Computed formation energy and volume per atom of crystals of two elements

The table lists the formation energy and volume per atom of 11 crystals of two elements, calculated with MS0 in VASP 6.6.1.

```
crystal             formation energy (eV/atom)  volume per atom (Å³)
HgSe (zinc blende)                       -0.23                 29.20
InSe (I4/mmm)                            -0.44                 25.01
ZrS (zinc blende)                        -1.01                 23.69
InAu (NiAs type)                         -0.33                 21.72
TiSe2 (P2_1/c)                           -1.01                 21.11
RuMo (CsCl type)                          0.34                 14.83
GaIr (Pnma)                              -0.29                 14.48
TiRu (CsCl type)                         -0.89                 14.46
GaIr (R-3m)                              -0.27                 13.98
GaIr (CsCl type)                         -0.40                 13.53
VRu (CsCl type)                          -0.33                 13.34
```

The volume per atom does not follow the formation energy in any evident manner here.